### Calculated net spin moment per atom and degree of spin polarisation near the Fermi level, crystals that contain bismuth

This entry records the net spin moment per atom and degree of spin polarisation near the Fermi level of 15 crystals that contain bismuth. The values came from PBEsol calculations run in VASP. Structures used here came from an earlier relaxation with PBE. The mean atomic mass in the table was not calculated in these runs. It follows from the formula.

```
crystal     structure  net moment per atom (μB)  degree of spin polarisation (%)  mean atomic mass (u)
VAl2BiO6           R3                      0.20                           100.00                  41.0
Mn2BiSb         P-6m2                      1.69                             1.31                 110.2
Fe2BiP          P-6m2                      0.53                            67.75                  87.9
Mn2AlBi        Pmn2_1                      1.44                            48.35                  86.5
BaCo2Bi2O      P4/mmm                      0.55                            27.76                 114.9
RuBiO3            R3m                      0.06                             2.42                  71.6
VBiO3             R3m                      0.40                            96.79                  61.6
Mn6SnBi         P-6m2                      1.31                             7.08                  82.2
TiRu2BiO6          R3                      0.11                            69.91                  55.5
NbCu2BiO6         R-3                      0.20                            81.13                  52.5
CaMnBi2        P4/nmm                      0.94                            18.26                 128.2
TiFe2BiO6          R3                      0.02                            19.40                  46.5
FeRuBi2O6          R3                      0.39                            30.68                  67.1
CrBiPO         P4/nmm                      0.55                            17.14                  77.0
Mn3Ni3BiP2        P-6                      0.95                            12.99                  68.0
```

The net spin moment per atom was largest for Mn2BiSb (1.69 μB) and smallest for TiFe2BiO6 (0.02 μB). Crystals with a larger net spin moment per atom mostly had a higher mean atomic mass as well. Mn3Ni3BiP2 and Fe2BiP were one exception. Although Mn3Ni3BiP2 had the larger net spin moment per atom (0.95 μB, against 0.53 μB for Fe2BiP), its mean atomic mass of 68.0 u was lower than the 87.9 u of Fe2BiP. For Mn6SnBi and BaCo2Bi2O the tendency did not hold either. The net spin moment per atom was 1.31 μB for Mn6SnBi and 0.55 μB for BaCo2Bi2O, so the net spin moment per atom of Mn6SnBi was larger. The mean atomic mass was 82.2 u for Mn6SnBi and 114.9 u for BaCo2Bi2O, so the mean atomic mass of Mn6SnBi was lower. Averaged over the 5 crystals that contain manganese, the net spin moment per atom was 1.27 μB, against 0.30 μB for the rest. Similar net spin moment per atom did not mean similar mean atomic mass here. For CaMnBi2 and Mn3Ni3BiP2 the net spin moment per atom was 0.94 μB and 0.95 μB, while the mean atomic mass was 128.2 u and 68.0 u.